# Crystals of space group P-4m2 that contain carbon: computed net spin moment per atom, density of states near the Fermi level and formation energy

For 6 crystals of space group P-4m2 that contain carbon, net spin moment per atom, density of states near the Fermi level and formation energy were calculated with PBE in GPAW 26.7.0. The table sums up what came out. Keep in mind that the mean atomic mass is taken from the formula rather than calculated. Calculations like these do not tell us whether every one of these crystals can actually be made, and some exist only on paper.

| crystal | net moment per atom (μB) | DOS within 0.2 eV of the Fermi level (states/eV per atom) | mean atomic mass (u) | formation energy (eV/atom) |
|---|---|---|---|---|
| V3Ga2Fe3C2 | 0.5 | 0.9 | 48 | -0.180 |
| Mn3Zn2Cr3C2 | 1.1 | 0.8 | 48 | 0.049 |
| Ga2Fe3Mo3C2 | 0.5 | 0.8 | 62 | 0.025 |
| Cr3Ga2Fe3C2 | 0.7 | 0.8 | 49 | -0.047 |
| Nb3Ga2Fe3C2 | 0.5 | 0.7 | 61 | -0.129 |
| VGeSnC | 0.3 | 0.6 | 64 | 0.547 |

Sorting by net spin moment per atom mostly sorts by mean atomic mass in reverse: crystals with a larger net spin moment per atom generally show a lower mean atomic mass. The trend breaks for Cr3Ga2Fe3C2 and V3Ga2Fe3C2. With 0.7 μB against 0.5 μB, the net spin moment per atom of Cr3Ga2Fe3C2 is larger, while its mean atomic mass of 49 u is higher than the 48 u of V3Ga2Fe3C2.